# Computed values of density of states near the Fermi level and distance to the site's neighbours for point defects in crystals that contain platinum

I used VASP with r2SCAN to calculate the density of states near the Fermi level and distance to the site's neighbours of 11 point defects in crystals that contain platinum. The table collects the results.

| crystal | crystal structure | defect | DOS within 0.4 eV of the Fermi level (states/eV per atom) | mean distance to neighbours (Å) |
|---|---|---|---|---|
| Pt3Ru5 | P-6m2 | 8.33% Au | 0.971 | 2.79 |
| AuPt | R-3m | Ni-doped, cell of 32 atoms | 0.680 | 2.81 |
| Ag3Pt | Cu3Au type | Ni-doped, cell of 32 atoms | 0.402 | 2.83 |
| BaPtGe | P2_13 | 25% K | 0.399 | 3.80 |
| PtBi2 | P31m | Sb-doped, cell of 27 atoms | 0.394 | 2.64 |
| BaPtP | P2_13 | 12.5% Te | 0.385 | 2.73 |
| PdPtSi | I-4m2 | Al-doped, cell of 24 atoms | 0.358 | 2.51 |
| PtSn4 | Ccce | 25% Pd | 0.334 | 2.80 |
| PtTe2 | CdI2 type | P-doped, cell of 27 atoms | 0.326 | 2.46 |
| CoNi2PtSi4 | Pm | 6.25% Ga | 0.276 | 2.51 |
| PdPtGe | P-62m | Ga-doped, cell of 27 atoms | 0.259 | 2.64 |

Crystals with a higher density of states near the Fermi level mostly have a larger distance to the site's neighbours as well. The tendency does not hold for Pt3Ru5 with 8.33% Au and BaPtGe with 25% K. The density of states near the Fermi level of Pt3Ru5 with 8.33% Au is higher (0.971 states/eV per atom against 0.399 states/eV per atom), but its distance to the site's neighbours (2.79 Å) is smaller than that of BaPtGe with 25% K (3.80 Å).

With a density of states near the Fermi level of 0.399 states/eV per atom for BaPtGe with 25% K and 0.394 states/eV per atom for Sb-doped PtBi2, the two are close in density of states near the Fermi level. Their distance to the site's neighbours, however, is 3.80 Å and 2.64 Å. The distance to the site's neighbours ranges from 2.46 Å for P-doped PtTe2 to 3.80 Å for BaPtGe with 25% K.